# Crystals that contain germanium compared by formation energy, volume per atom and band gap on the k-point mesh

This table gives formation energy, volume per atom and band gap on the k-point mesh for 9 crystals that contain germanium. None of these values are measured. They come from PBE+U calculations carried out in VASP. Zero stands for any gap under 0.1 eV. Keep in mind that the mean atomic mass is taken from the formula and is not an outcome of the calculations.

| crystal | formation energy (eV/atom) | mean atomic mass (u) | volume per atom (Å³) | gap on the k-point mesh (eV) |
|---|---|---|---|---|
| EuDy3Pd4Ge4 (Pmmn) | -0.93 | 113 | 20.2 | 0.0 |
| EuPdGe2 (Immm) | -0.63 | 101 | 21.3 | 0.0 |
| EuMn2Fe2Ge2 (Pmn2_1) | -0.13 | 74 | 15.8 | 0.0 |
| Eu2Al2GaGe4 (Cmce) | -0.36 | 80 | 21.3 | 0.0 |
| SrCrGeO5 (C2/c) | -2.46 | 37 | 12.8 | 0.2 |
| VAgGeO5 (C2/c) | -1.78 | 39 | 12.3 | 0.5 |
| SrCrGe3O9 (Cc) | -2.28 | 36 | 14.3 | 1.3 |
| K3VGe2O7 (P6_3/mmc) | -2.17 | 33 | 15.8 | 1.8 |
| Ba3Fe2Ge4O14 (C2) | -2.43 | 45 | 14.8 | 2.2 |

The formation energy ranges from -2.46 eV/atom for SrCrGeO5 to -0.13 eV/atom for EuMn2Fe2Ge2. Crystals with a larger band gap on the k-point mesh mostly have a lower formation energy, though this is a tendency and not a strict rule. K3VGe2O7 and SrCrGeO5 go against this trend. K3VGe2O7 has the larger band gap on the k-point mesh of the two (1.8 eV against 0.2 eV), yet its formation energy (-2.17 eV/atom) is higher than that of SrCrGeO5 (-2.46 eV/atom). Of the crystals in the table, 5 contain oxygen. Their mean formation energy is -2.22 eV/atom, while the others average -0.51 eV/atom.